We calculated the minimum direct gap, mean nearest-neighbour distance and density of 9 crystals that contain chlorine with r2SCAN+rVV10, using VASP. The results are shown in the table below. The mean atomic mass is given for reference. It follows from the formula and is not something the calculations produce.

| crystal | structure | mean atomic mass (u) | minimum direct gap (eV) | mean nearest-neighbour distance (Å) | density (g/cm³) |
|---|---|---|---|---|---|
| KCl | rock salt | 37 | 5.8 | 3.12 | 2.04 |
| CsKLaAgCl6 | F-43m | 63 | 4.0 | 2.91 | 3.30 |
| InTeCl | P6_3mc | 93 | 1.2 | 2.84 | 5.00 |
| KCdCl3 | cubic perovskite | 52 | 3.4 | 2.80 | 3.11 |
| NaCl | Cmcm | 29 | 5.4 | 2.74 | 2.21 |
| Rb2CaH2Cl2 | P4/mmm | 41 | 4.2 | 2.68 | 2.37 |
| SrHCl | P4/nmm | 41 | 4.3 | 2.68 | 3.56 |
| Hg3Bi2S2Cl8 | C2/m | 91 | 3.4 | 2.59 | 5.71 |
| Na2ClF | P4/mmm | 25 | 6.2 | 2.58 | 2.41 |

In this table, a higher mean atomic mass mostly comes with a smaller minimum direct gap. We should read this as a tendency, since not every pair of crystals follows it. We can see an exception when we compare KCl with NaCl. KCl has the higher mean atomic mass (37 u against 29 u), and yet its minimum direct gap of 5.8 eV is larger than the 5.4 eV of NaCl. The minimum direct gap spans a range from 1.2 eV for InTeCl up to 6.2 eV for Na2ClF. These are the smallest and largest values in the table.